Calculated density and mean nearest-neighbour distance of crystals that contain zirconium

The table lists the density and mean nearest-neighbour distance of 13 crystals that contain zirconium, calculated with HISS+SOC in the unnamed code. Unlike the other columns, the mean atomic mass is not calculated but taken from the formula.

| crystal | structure | density (g/cm³) | mean atomic mass (u) | mean nearest-neighbour distance (Å) |
|---|---|---|---|---|
| ZrGe2 | Cmcm | 7.32 | 79 | 2.6616 |
| ZrHfTi2Si4 | Pm | 6.31 | 60 | 2.5093 |
| ZrSi2 | Cmcm | 4.97 | 49 | 2.5572 |
| ZrNiSi2 | Pmn2_1 | 6.10 | 52 | 2.4269 |
| ZrV2C | Cmcm | 6.75 | 51 | 2.2610 |
| ZrS2 | Pca2_1 | 4.32 | 52 | 2.5370 |
| Zr3Te2Se | Cmcm | 7.56 | 101 | 2.8111 |
| ZrTe | NiAs type | 7.74 | 109 | 2.9092 |
| Zr4Si3Ge5 | Cm | 6.48 | 68 | 2.6189 |
| ZrTaAlC | P6_3mc | 8.38 | 78 | 2.3710 |
| Zr2TeSe | Amm2 | 7.49 | 97 | 2.7733 |
| Zr6TeSe5 | P-62m | 7.33 | 89 | 2.7305 |
| ZrSe | NiAs type | 7.25 | 85 | 2.7346 |

There is a tendency for the density to be higher in crystals whose mean atomic mass is higher. The trend is broken by Zr2TeSe and ZrTaAlC. With 97 u, Zr2TeSe has a higher mean atomic mass than ZrTaAlC with 78 u, but the density of Zr2TeSe (7.49 g/cm³) is lower than that of ZrTaAlC (8.38 g/cm³). Although the atoms of Zr2TeSe are heavier on average, Zr2TeSe is less dense than ZrTaAlC. This is because its volume per atom, 21.566 Å³, is larger than that of ZrTaAlC, 15.423 Å³, by a greater factor. The 4 crystals that contain silicon have a mean density of 5.96 g/cm³. For the others, the mean is 7.13 g/cm³.